Calculated minimum direct gaps of crystals of three elements

The table below gives the minimum direct gaps of 11 crystals of three elements, as calculated with optB86b-vdW in VASP 6.6.1. The calculations were done on structures that had previously been relaxed with PBE. Unlike the other columns, the mean atomic mass follows from the formula and not from the calculations.

```
crystal            minimum direct gap (eV)  mean atomic mass (u)
GeTe4C (Cc)                            0.5                 99.17
ScAlN2 (I4_1/amd)                      1.1                 24.99
NaCuO (I4/mmm)                         1.4                 34.18
HfGeO4 (Cmmm)                          1.5                 52.52
InAlN2 (Pna2_1)                        1.5                 42.45
ZnBeO2 (P3m1)                          2.2                 26.60
PbTiO3 (P4mm)                          2.9                 60.61
ScAlN2 (Pna2_1)                        3.1                 24.99
Si3Ge3N8 (Cc)                          3.2                 29.59
Zr2HfO6 (P-3m1)                        3.7                 50.77
Sc3InO6 (R-3)                          3.9                 34.57
```

- The minimum direct gap ranges from 0.5 eV for GeTe4C to 3.9 eV for Sc3InO6.
- Within this table, the mean atomic mass gives no clear indication of the minimum direct gap.
- The mean atomic mass is almost equal for NaCuO (34.18 u) and Sc3InO6 (34.57 u), whereas the minimum direct gap differs clearly, at 1.4 eV against 3.9 eV.